The table below lists the volume per atom and Young's modulus of 18 crystals that contain zirconium. All values were calculated with PET-OMat-S in UPET 0.3.1.

| crystal | structure | volume per atom (Å³) | Young's modulus (GPa) |
|---|---|---|---|
| Zr12MnNiTe4 | P-62m | 21.4 | 117.25 |
| ZrSe | NiAs type | 20.0 | 208.56 |
| ZrNbAg2 | Amm2 | 18.8 | 97.50 |
| ZrAg5 | F-43m | 18.8 | 103.73 |
| ZrW | Cmmm | 18.6 | 68.33 |
| ZrHfSiGeS2 | Pmm2 | 17.3 | 206.45 |
| Zr2Co2SbP | R3m | 17.1 | 204.43 |
| Zr5Al2C3 | R-3m | 16.6 | 224.40 |
| ZrNiF6 | Fm-3m | 16.5 | 93.92 |
| Zr2VW3Si3 | Amm2 | 16.1 | 250.59 |
| ScZrMnCo | P4mm | 16.0 | 124.63 |
| BaZrNi10 | P6/mmm | 13.8 | 151.09 |
| Zr4Nb2C3N3 | Pm | 12.1 | 368.74 |
| Zr3WO8 | P1 | 12.0 | 232.03 |
| Zr2TaNbC2N2 | Pc | 11.8 | 371.15 |
| Zr2Hf2NbN5 | Cm | 11.7 | 316.07 |
| Zr2HfVN4 | C2/m | 11.3 | 324.30 |
| ZrCr2MoN4 | P3m1 | 10.0 | 373.53 |

As a rule, crystals with a higher Young's modulus have a smaller volume per atom, though the rule does not hold in every case. One exception is given by ZrSe and ZrNiF6, with values of Young's modulus of 208.56 GPa and 93.92 GPa and values of volume per atom of 20.0 Å³ and 16.5 Å³. Here the crystal with the higher Young's modulus, ZrSe, has the larger volume per atom. It helps to compare groups. Among the 5 crystals that contain nitrogen, the Young's modulus averages 350.76 GPa, whereas the remaining crystals average 160.22 GPa.